The following table gives calculated values of density and volume per atom for 9 crystals that contain lithium. All values were obtained with r2SCAN+D3(BJ) in the unnamed plane-wave code.

| crystal | structure | density (g/cm³) | volume per atom (Å³) |
|---|---|---|---|
| Li2SO4 | P2_1/c | 2.29 | 11.36 |
| NaLiSe | half-Heusler | 2.78 | 21.69 |
| Li2Se | antifluorite | 2.97 | 17.30 |
| Li3AlGa2Se3S3 | Cm | 4.17 | 17.27 |
| NaLiNb2O6 | R3 | 4.60 | 11.25 |
| Sr3LiSbO6 | R-3c | 5.30 | 13.89 |
| LiAg | CsCl type | 6.42 | 14.85 |
| LiTaO3 | R3c | 7.54 | 10.38 |
| LiOsO3 | R-3c | 8.40 | 9.69 |

The volume per atom is largest for NaLiSe, at 21.69 Å³, and smallest for LiOsO3, at 9.69 Å³. As a rule, though with some exceptions, the crystals with a higher density are those with a smaller volume per atom. Li3AlGa2Se3S3 departs from this tendency. Its density is higher than that of Li2SO4 (4.17 g/cm³ against 2.29 g/cm³), yet its volume per atom is larger (17.27 Å³ against 11.36 Å³). Density is the mean atomic mass divided by the volume per atom. For Li3AlGa2Se3S3, the mean atomic mass is 43.4 u, against 15.7 u for Li2SO4, and this heavier average more than offsets its larger volume per atom. That is why Li3AlGa2Se3S3 is the denser crystal.